The table below lists the calculated band gap and ionisation energy of 20 films with (11-20) faces. All values were obtained with r2SCAN+D3(BJ) in the unnamed code.

```
crystal           crystal structure    film  band gap (eV)  ionisation energy (eV)
LiCuS(11-20)               P6_3/mmc   3.9 Å           2.69                    4.19
ScGaCu2O4(11-20)              P-3m1   4.6 Å           1.07                    4.30
ScAlO3(11-20)                   R3c   5.1 Å           4.17                    6.72
KYS2(11-20)                    R-3m   8.1 Å           2.88                    4.90
ZnCdSeS(11-20)                  R3m  12.0 Å           1.92                    5.91
MgTiO3(11-20)                   R3c   5.1 Å           3.77                    6.99
Zn2SeS(11-20)                  P3m1   5.8 Å           3.05                    6.30
LiSbO3(11-20)                   R-3   5.2 Å           2.61                    7.31
Sr2N(11-20)                    R-3m   7.6 Å           0.17                    2.12
GaInP2(11-20)                  P3m1   6.0 Å           1.35                    5.73
Li5NCl2(11-20)                 R-3m   7.2 Å           2.02                    3.54
AlN(11-20)                 P6_3/mmc   8.3 Å           2.60                    4.89
CdCN2(11-20)                   R-3m   5.3 Å           2.54                    5.12
ScInCu2O4(11-20)              P-3m1   8.1 Å           0.75                    4.31
NaAuSe(11-20)              P6_3/mmc   4.4 Å           1.09                    3.99
InBiO3(11-20)                   R3c  11.7 Å           2.69                    6.15
KClO3(11-20)                    R3m  11.4 Å           5.73                    6.73
GaHgSbTe(11-20)                 R3m   8.9 Å           0.98                    5.02
Mg3N2(11-20)                   R-3c   8.1 Å           0.75                    2.91
ScAl2InN4(11-20)               P3m1   6.6 Å           1.82                    4.95
```

Crystals with a higher ionisation energy tend, on the whole, to have a larger band gap as well. One departure from the rule concerns GaInP2(11-20) and LiCuS(11-20). Although GaInP2(11-20) has the higher ionisation energy (5.73 eV, compared with 4.19 eV), its band gap of 1.35 eV is smaller than the 2.69 eV of LiCuS(11-20). Those 6 crystals that contain nitrogen average 3.92 eV in ionisation energy, while the remaining ones average 5.61 eV. The highest ionisation energy in the table belongs to LiSbO3(11-20) (7.31 eV), the lowest to Sr2N(11-20) (2.12 eV).